This table contains volume per atom, density and density of states near the Fermi level of 10 crystals that contain rhodium. The values come from PBE calculations run in CP2K 2026.2. The mean atomic mass follows directly from the composition and is not a calculation result.

| crystal | structure | volume per atom (Å³) | mean atomic mass (u) | density (g/cm³) | DOS within 0.2 eV of the Fermi level (states/eV per atom) |
|---|---|---|---|---|---|
| HfRh3 | Cu3Au type | 15.358 | 121.81 | 13.170 | 0.89 |
| Rh3Pb2Se2 | R-3m | 21.130 | 125.87 | 9.891 | 0.48 |
| RhGe | CsCl type | 14.787 | 87.77 | 9.856 | 1.22 |
| YRh3B | Pm-3m | 14.935 | 81.69 | 9.082 | 0.74 |
| ZnRh2Ge3 | Fmm2 | 16.214 | 81.52 | 8.348 | 0.47 |
| AlCu2Rh | P4/mmm | 13.052 | 64.25 | 8.174 | 0.25 |
| AlRh | CsCl type | 13.584 | 64.95 | 7.939 | 0.28 |
| TiAlCoRh | P4mm | 13.388 | 59.17 | 7.339 | 0.65 |
| LiRh2Si2 | P4/mbm | 13.722 | 53.79 | 6.509 | 0.24 |
| Al2Rh | P4/mmm | 17.072 | 52.29 | 5.086 | 0.42 |

The data show a tendency for density of states near the Fermi level to increase with density: entries with a higher density mostly have a higher density of states near the Fermi level. The tendency does not hold for Rh3Pb2Se2 compared with YRh3B. With density values of 9.891 g/cm³ and 9.082 g/cm³, their densities of states near the Fermi level are 0.48 states/eV per atom and 0.74 states/eV per atom, so the density of states near the Fermi level of Rh3Pb2Se2 is lower.

The comparison of ZnRh2Ge3 with TiAlCoRh runs against the tendency too: density is 8.348 g/cm³ for ZnRh2Ge3 and 7.339 g/cm³ for TiAlCoRh, so ZnRh2Ge3 has the higher density, but density of states near the Fermi level is 0.47 states/eV per atom for ZnRh2Ge3 and 0.65 states/eV per atom for TiAlCoRh, which makes it lower for ZnRh2Ge3. Mean density of states near the Fermi level: 0.40 states/eV per atom for the 4 crystals that contain aluminium, 0.67 states/eV per atom for the remaining ones.

Volumes from PBE usually come out slightly larger than measured ones, which makes the densities slightly too low.